# A table of work function, density of states near the Fermi level and surface energy for films with (110) faces

The table below lists the work function, density of states near the Fermi level and surface energy of 11 films with (110) faces, all calculated with PBE in VASP 6.6.1.

| crystal | crystal structure | film | work function (eV) | DOS within 0.2 eV of the Fermi level (states/eV per atom) | surface energy (J/m²) |
|---|---|---|---|---|---|
| ZrHfCrN3(110) | I4mm | 6.7 Å | 2.64 | 0.312 | 1.24 |
| Ag(110) | fcc | 4.4 Å | 4.27 | 0.314 | 0.88 |
| Sc2CN(110) | P4/mmm | 9.2 Å | 4.12 | 0.507 | 1.21 |
| In(110) | bcc | 13.5 Å | 3.80 | 0.531 | 0.31 |
| MnCrTe2(110) | P4/mmm | 5.7 Å | 4.21 | 0.610 | 0.23 |
| WMoSi4(110) | C2/m | 6.0 Å | 4.93 | 0.633 | 2.21 |
| TiRu(110) | CsCl type | 8.7 Å | 4.53 | 0.740 | 2.55 |
| VNiPt(110) | Imm2 | 4.3 Å | 4.83 | 0.875 | 1.87 |
| VNiPd(110) | Imm2 | 6.5 Å | 4.85 | 1.024 | 1.91 |
| IrMo(110) | Pmma | 5.9 Å | 4.51 | 1.048 | 3.10 |
| TiRe2Mo(110) | Heusler | 6.6 Å | 4.71 | 1.146 | 3.05 |

WMoSi4(110) stands out with the largest work function in the table (4.93 eV), while the smallest work function belongs to ZrHfCrN3(110) (2.64 eV). Crystals with a higher density of states near the Fermi level tend to have a larger work function as well, although the trend is not strict. One exception is worth pointing out: IrMo(110) has a higher density of states near the Fermi level than WMoSi4(110) (1.048 states/eV per atom against 0.633 states/eV per atom), but its work function is smaller, 4.51 eV compared with 4.93 eV. In density of states near the Fermi level, ZrHfCrN3(110) and Ag(110) hardly differ (0.312 states/eV per atom and 0.314 states/eV per atom). In work function, on the other hand, they are clearly different (2.64 eV and 4.27 eV).